# Table: minimum direct gap and effective electron mass for crystals that contain phosphorus

I calculated the minimum direct gap and effective electron mass of 9 crystals that contain phosphorus with r2SCAN in GPAW. The results are in the table. The crystal structures had been relaxed with PBE before these calculations.

```
crystal,minimum direct gap (eV),electron mass (mₑ)
Al3AsP2 (P3m1),2.8,0.328
Al2AsP (R3m),2.6,0.326
Al3As2P (P3m1),2.6,0.327
Al4As3P (P3m1),2.2,0.359
Al2GaAsP2 (Cm),1.9,0.341
Al2Ga3InP6 (Pm),1.8,0.310
Al3Ga3As2P4 (Pmm2),1.8,0.354
RuAsP (Pmn2_1),1.0,0.742
AlGaSbP (Pmm2),0.7,0.161
```

The effective electron mass ranges from 0.161 mₑ for AlGaSbP to 0.742 mₑ for RuAsP. Sorting by effective electron mass does not sort the minimum direct gap in any recognizable way.